# Computed Debye temperature, maximum zone-centre phonon frequency without LO shift and shear modulus of crystals with the spinel structure

Calculations with PBE in GPAW supplied the Debye temperature, maximum zone-centre phonon frequency without LO shift and shear modulus shown here for 7 crystals with the spinel structure.

| crystal | elastic Debye temperature (K) | max. phonon at Γ, no LO shift (cm⁻¹) | shear modulus (GPa) |
|---|---|---|---|
| CaLu2S4 | 203.49 | 327 | 15 |
| Al2CdSe4 | 270.35 | 356 | 26 |
| CaY2Se4 | 177.17 | 213 | 11 |
| ZnAl2Se4 | 319.89 | 372 | 34 |
| Lu2ZnS4 | 278.47 | 339 | 32 |
| HgAl2Se4 | 241.57 | 357 | 25 |
| Y2ZnSe4 | 242.60 | 230 | 23 |

Across the table, shear modulus mostly increases along with maximum zone-centre phonon frequency without LO shift, so a higher maximum zone-centre phonon frequency without LO shift tends to mean a higher shear modulus. HgAl2Se4 and Lu2ZnS4 run against this tendency: HgAl2Se4 has the higher maximum zone-centre phonon frequency without LO shift of the two (357 cm⁻¹ against 339 cm⁻¹), yet its shear modulus is lower (25 GPa against 32 GPa). Values of maximum zone-centre phonon frequency without LO shift range from 213 cm⁻¹ for CaY2Se4 up to 372 cm⁻¹ for ZnAl2Se4. Averaged over the 3 crystals that contain aluminium, the maximum zone-centre phonon frequency without LO shift is 362 cm⁻¹. For the rest, it is 277 cm⁻¹.